Calculated quantities: minimum direct gaps. Set: 11 crystals of four elements. Method: PBEsol. Program: FLEUR MaX-R8.1. Structures used in these calculations had been relaxed with HSE06. The mean atomic mass follows from the chemical formula and is therefore not an output of the calculations.

| crystal | mean atomic mass (u) | minimum direct gap (eV) |
|---|---|---|
| NaGa2AgTe4 (I-4) | 97.6 | 0.710 |
| Zr2HfSiC4 (P3m1) | 54.6 | 0.890 |
| Ca8Bi3SbO2 (Amm2) | 78.7 | 1.103 |
| BaAgSeF (P4/nmm) | 85.8 | 1.143 |
| Ca8Bi3AsO2 (Amm2) | 75.3 | 1.183 |
| Ba2NbGaO6 (P4/mmm) | 53.3 | 1.255 |
| KMg4As2P (P4/mmm) | 39.6 | 1.333 |
| BaCaSn2O6 (P4/mmm) | 51.1 | 1.344 |
| SrBiAsO6 (P312) | 51.9 | 2.037 |
| GaBiTeO6 (P312) | 55.8 | 2.608 |
| La2CdSiO6 (R-3) | 51.4 | 4.082 |

Mean atomic mass and minimum direct gap tend to move in opposite directions in this table. The tendency does not hold for GaBiTeO6 compared with KMg4As2P. Although the mean atomic mass of GaBiTeO6 is higher (55.8 u against 39.6 u), its minimum direct gap, 2.608 eV, is larger than the 1.333 eV of KMg4As2P. The largest value of minimum direct gap is found for La2CdSiO6, the smallest for NaGa2AgTe4. The two values are 4.082 eV and 0.710 eV. SrBiAsO6 and La2CdSiO6 have nearly the same mean atomic mass (51.9 u and 51.4 u) but clearly different minimum direct gaps (2.037 eV and 4.082 eV). Mean minimum direct gap: 1.945 eV for the 7 crystals that contain oxygen, 1.019 eV for the remaining crystals.